# Computed mean nearest-neighbour distance, formation energy, density and minimum direct gap in crystals of space group R3

The table below lists the mean nearest-neighbour distance, formation energy, density and minimum direct gap of 7 crystals of space group R3, all calculated with PBEsol in Quantum ESPRESSO.

```
crystal     mean nearest-neighbour distance (Å)  formation energy (eV/atom)  density (g/cm³)  minimum direct gap (eV)
KV2HO6                                     1.72                     −2.0254            3.207                      2.2
NaV2HO6                                    1.69                     −1.9994            3.422                      2.2
LiV2HO6                                    1.66                     −2.0232            3.665                      2.2
KLiNb2O6                                   1.98                     −2.5721            4.405                      2.8
Mg2Zn3CdO6                                 1.98                     −1.7865            5.037                      1.2
BaSrScSbO6                                 2.14                     −2.7519            6.055                      3.6
Hf2InCuO6                                  2.03                     −2.5017            8.515                      1.3
```

Crystals with a higher formation energy tend to have a smaller minimum direct gap. Among the departures from this tendency is NaV2HO6. Its formation energy of −1.9994 eV/atom exceeds the −2.5017 eV/atom of Hf2InCuO6, whereas its minimum direct gap (2.2 eV) is larger than the 1.3 eV found for Hf2InCuO6. At one end of the range stands BaSrScSbO6, with a minimum direct gap of 3.6 eV, and at the other Mg2Zn3CdO6, with 1.2 eV.